## Films with (010) faces: surface energy, work function, mean nearest-neighbour distance and density of states near the Fermi level

Listed are 14 films with (010) faces with their surface energy, work function, mean nearest-neighbour distance and density of states near the Fermi level, as calculated with LDA in VASP 6.6.1.

| crystal | crystal structure | film | surface energy (J/m²) | work function (eV) | mean nearest-neighbour distance (Å) | DOS within 0.2 eV of the Fermi level (states/eV per atom) |
|---|---|---|---|---|---|---|
| FeCoNi(010) | Imm2 | 5.2 Å | 3.08 | 5.1 | 2.3948 | 1.4 |
| Co3NiSi2(010) | P2_1/m | 7.3 Å | 2.85 | 5.2 | 2.2563 | 1.3 |
| Ti3AlCu2(010) | Pmmn | 4.2 Å | 2.31 | 4.2 | 2.5293 | 1.2 |
| NbW(010) | Cmmm | 9.0 Å | 3.01 | 4.9 | 2.7008 | 0.9 |
| TiSiGe(010) | Fdd2 | 4.3 Å | 1.87 | 4.4 | 2.4682 | 0.8 |
| TiSi(010) | Cmmm | 6.1 Å | 1.43 | 3.9 | 2.6011 | 0.7 |
| VRuO4(010) | P2_1/c | 7.1 Å | 1.58 | 5.6 | 1.8311 | 0.7 |
| TiTaAl4(010) | Amm2 | 5.8 Å | 2.04 | 4.5 | 2.7148 | 0.6 |
| PdPTe(010) | Cm | 5.4 Å | 0.87 | 4.9 | 2.4039 | 0.6 |
| NbWB2(010) | Amm2 | 9.6 Å | 4.34 | 4.7 | 2.0570 | 0.6 |
| TiAl2(010) | Cmmm | 17.9 Å | 1.80 | 4.5 | 2.6848 | 0.5 |
| NiGe(010) | Pnma | 6.8 Å | 1.85 | 4.9 | 2.2968 | 0.5 |
| ZrAs2(010) | Pnma | 3.6 Å | 1.26 | 4.7 | 2.5251 | 0.4 |
| WP2(010) | Cmc2_1 | 22.2 Å | 1.82 | 5.1 | 2.2638 | 0.3 |

The largest work function, 5.6 eV, belongs to VRuO4(010), the smallest, 3.9 eV, to TiSi(010). The mean nearest-neighbour distance broadly runs against the work function: crystals whose work function is larger mostly have a smaller mean nearest-neighbour distance. Although the work function of NbW(010) is larger than that of TiSiGe(010) (4.9 eV against 4.4 eV), its mean nearest-neighbour distance is larger (2.7008 Å against 2.4682 Å). The mean work function is 4.3 eV for the 5 crystals that contain titanium and 5.0 eV for the remainder.